This table gives the ionisation energy and electron affinity of 8 films that contain tin. The values come from HSE06@PBE calculations run in GPAW. A prior relaxation with PBEsol provided the structures for these calculations.

```
crystal,crystal structure,film,ionisation energy (eV),electron affinity (eV)
Ba2SnO4(001),I4/mmm,6.6 Å,4.89,1.14
SnSeS(110),Imma,5.3 Å,6.30,4.43
Sn2S3(010),Pnma,7.6 Å,6.27,3.80
SiGe2Sn(110),I-42d,"4.1 Å, H-capped",5.30,2.77
SnSO(001),P2_13,11.5 Å,7.00,5.02
GeSnS2(010),Cm,5.9 Å,4.57,3.74
Sn2SeS3(110),Imm2,10.5 Å,6.42,4.93
SnSiO4(010),Cmmm,6.4 Å,8.87,5.54
```

The largest value of the electron affinity is 5.54 eV, for SnSiO4(010). The smallest is 1.14 eV, for Ba2SnO4(001). Crystals with a larger electron affinity mostly have a higher ionisation energy as well. This is a tendency, and exceptions occur. GeSnS2(010) and Ba2SnO4(001) form an exception. The electron affinity of GeSnS2(010) is 3.74 eV, against 1.14 eV for Ba2SnO4(001). The ionisation energy of GeSnS2(010) is 4.57 eV, which is lower than the 4.89 eV of Ba2SnO4(001). A mean electron affinity of 4.38 eV holds for the 5 crystals that contain sulfur. The remaining crystals give a mean of 3.15 eV.